# Calculated mean nearest-neighbour distance, transverse speed of sound and lattice parameter b for crystals of space group P2_1/c

We calculated the mean nearest-neighbour distance, transverse speed of sound and lattice parameter b of 8 crystals of space group P2_1/c with rigid-ion Morse in LAMMPS 22 Jul 2025. The table gives the values.

| crystal | mean nearest-neighbour distance (Å) | transverse speed of sound (km/s) | b (Å) |
|---|---|---|---|
| ZrSnO4 | 2.074 | 4.545 | 5.1536 |
| Zn2SiSnO6 | 1.889 | 3.931 | 5.1861 |
| ZrO2 | 2.110 | 4.580 | 5.2141 |
| BaZrAl2O6 | 1.839 | 3.882 | 5.2243 |
| Sc2ZnSiO6 | 1.891 | 4.514 | 5.2467 |
| MgSc2GeO6 | 1.934 | 4.508 | 5.3001 |
| Ca2GeO4 | 1.883 | 2.997 | 8.0803 |
| Ca2SiO4 | 1.806 | 2.953 | 8.1978 |

The highest transverse speed of sound in the table was found for ZrO2 (4.580 km/s), the lowest transverse speed of sound for Ca2SiO4 (2.953 km/s). On the whole, the mean nearest-neighbour distance was larger where the transverse speed of sound was higher, although the tendency was not strict. Against this tendency, BaZrAl2O6 had a higher transverse speed of sound than Ca2GeO4 (3.882 km/s against 2.997 km/s) but a mean nearest-neighbour distance that was smaller (1.839 Å against 1.883 Å). It should be kept in mind that calculations of this kind do not establish that every crystal here can be made. Some are known only on paper.